For 12 crystals of space group Cm, the table gives the band gaps as obtained from vdW-DF2 calculations carried out with SIESTA. The atomic positions and cell shapes had already been relaxed with r2SCAN before the present calculations. The mean atomic mass is simply obtained from the formula, whereas the other values come from the calculations.

| crystal | mean atomic mass (u) | band gap (eV) |
|---|---|---|
| Pt3IrSi4 | 111 | 0.00 |
| Ta3W3C5 | 105 | 0.00 |
| Hf3W3C5 | 104 | 0.00 |
| Zn2CdTe2Se | 96 | 0.59 |
| Zr3W3C5 | 80 | 0.00 |
| LaBi3O8 | 74 | 0.75 |
| YScIn2N4 | 52 | 1.12 |
| ScAlIn2N4 | 45 | 1.63 |
| InAlN2 | 42 | 1.48 |
| AlB3Sb2N2 | 41 | 0.00 |
| ScAl3N4 | 23 | 3.66 |
| AlB3P2N2 | 19 | 1.27 |

- On the whole, the band gap is smaller where the mean atomic mass is higher.
- The trend does not hold for LaBi3O8 and AlB3Sb2N2. With 74 u, LaBi3O8 has the higher mean atomic mass (against 41 u for AlB3Sb2N2), but its band gap is larger: 0.75 eV against 0.00 eV.
- A further exception is found for ScAlIn2N4 and AlB3P2N2. The mean atomic mass of ScAlIn2N4 is higher (45 u against 19 u), yet its band gap is larger (1.63 eV against 1.27 eV).
- Averaged over the 3 crystals that contain scandium, the band gap is 2.14 eV. For the remaining crystals the mean is 0.45 eV.

Not all of these crystals are necessarily possible to make, and calculations like these do not settle the matter. Some of them exist only on paper.